### Calculated mean nearest-neighbour distance, density of states near the Fermi level and layer spacing for sheets that contain niobium

Below are 7 sheets that contain niobium. For each, mean nearest-neighbour distance, density of states near the Fermi level and layer spacing were computed with rev-vdW-DF2 in VASP 6.6.1.

| crystal | form | mean nearest-neighbour distance (Å) | DOS within 0.2 eV of the Fermi level (states/eV per atom) | layer spacing (Å) |
|---|---|---|---|---|
| NbTeSe | parallel, Se over a hollow | 2.673 | 1.0 | 6.667 |
| NbSe2 | 4 layers | 2.607 | 0.9 | 6.339 |
| NbRhTe2Se2 | 2 layers | 2.590 | 0.2 | 6.507 |
| NbMoSe4 | 2 layers | 2.558 | 0.7 | 6.346 |
| NbWTe2S2 | 2 layers | 2.536 | 0.7 | 6.403 |
| NbS2 | turned 180°, S over Nb | 2.477 | 0.9 | 6.106 |
| TaNbPdS6 | 2 layers | 2.409 | 0.2 | 5.857 |

At the top for layer spacing stands NbTeSe, with 6.667 Å. At the bottom stands TaNbPdS6, with 5.857 Å. Mean nearest-neighbour distance and layer spacing go together, as a rule. A larger mean nearest-neighbour distance mostly comes with a larger layer spacing. One exception is NbSe2. Its mean nearest-neighbour distance is larger than that of NbWTe2S2, 2.607 Å against 2.536 Å. Yet its layer spacing is smaller, 6.339 Å against 6.403 Å. Averaged over the 3 crystals that contain tellurium, the layer spacing is 6.526 Å. Over all other crystals it is 6.162 Å.